For 6 crystals of space group Pmn2_1, the densities of states near the Fermi level below were calculated with MS2 in VASP. The structures had been relaxed beforehand with a different method, r2SCAN. The mean atomic mass is not a calculated result. It follows from the formula.

```
crystal  DOS within 0.2 eV of the Fermi level (states/eV per atom)  mean atomic mass (u)
NiIrSi2                                                       0.16                    77
InPd2P                                                        0.27                    90
InPd2Ge                                                       0.31                   100
InPd2As                                                       0.28                   101
InPd2Sb                                                       0.27                   112
InPd2Bi                                                       0.43                   134
```

As a tendency, the mean atomic mass is higher where the density of states near the Fermi level is higher. Compare InPd2Ge and InPd2Sb: InPd2Ge has the higher density of states near the Fermi level (0.31 states/eV per atom, 0.27 states/eV per atom), but the lower mean atomic mass (100 u, 112 u).